### Calculated volume per atom and density of crystals of space group P6_3/mmc

For this exercise we computed the volume per atom and density of 8 crystals of space group P6_3/mmc with rVV10, using Quantum ESPRESSO 7.5, and collected the results in the following table. The mean atomic mass is included for comparison. It follows from the formula rather than from any calculation.

\begin{tabular}{lrrr}
\hline
crystal & volume per atom (Å³) & density (g/cm³) & mean atomic mass (u) \\
\hline
HfTe2 & 31.60 & 7.60 & 145 \\
HfSe2 & 25.66 & 7.26 & 112 \\
TaS2 & 19.74 & 6.87 & 82 \\
HfS2 & 22.58 & 5.95 & 81 \\
CrSe2 & 19.40 & 5.99 & 70 \\
GaMo2C & 13.66 & 8.32 & 68 \\
TiS2 & 19.65 & 3.16 & 37 \\
BP & 16.55 & 2.10 & 21 \\
\hline
\end{tabular}

As a rule, though not without exceptions, the crystals whose mean atomic mass is higher are also those whose volume per atom is larger. Contrary to this tendency, TaS2 has a higher mean atomic mass than HfS2 (82 u against 81 u), while its volume per atom is smaller (19.74 Å³ against 22.58 Å³).